**Computed mean nearest-neighbour distance and density for crystals that contain vanadium**

I computed the mean nearest-neighbour distance and density of 8 crystals that contain vanadium at the AM05 level with VASP, and the table below summarizes the values. I derived the mean atomic mass from the chemical formula, not from the calculations.

```
crystal                   mean atomic mass (u)  mean nearest-neighbour distance (Å)  density (g/cm³)
VCr3 (Fm-3m)                             51.73                                 2.46            7.538
VN (rock salt)                           32.47                                 2.04            6.366
V2NiS4 (C2/m)                            41.26                                 2.30            4.887
VO2 (fluorite)                           27.65                                 2.03            5.317
V3Cr (Fm-3m)                             51.21                                 2.52            6.871
LaVO3 (cubic perovskite)                 47.57                                 2.08            6.947
VCr (CsCl type)                          51.47                                 2.49            7.200
Nb4VC2N3 (P-6m2)                         48.86                                 2.18            7.791
```

I obtain the largest mean nearest-neighbour distance for V3Cr, with 2.52 Å, and the smallest for VO2, with 2.03 Å. Crystals with a larger mean nearest-neighbour distance tend to have a higher mean atomic mass as well, although the trend is not without exceptions. The tendency does not hold for V3Cr and VCr3. The mean nearest-neighbour distance of V3Cr is larger (2.52 Å, against 2.46 Å for VCr3). Its mean atomic mass is lower (51.21 u, against 51.73 u).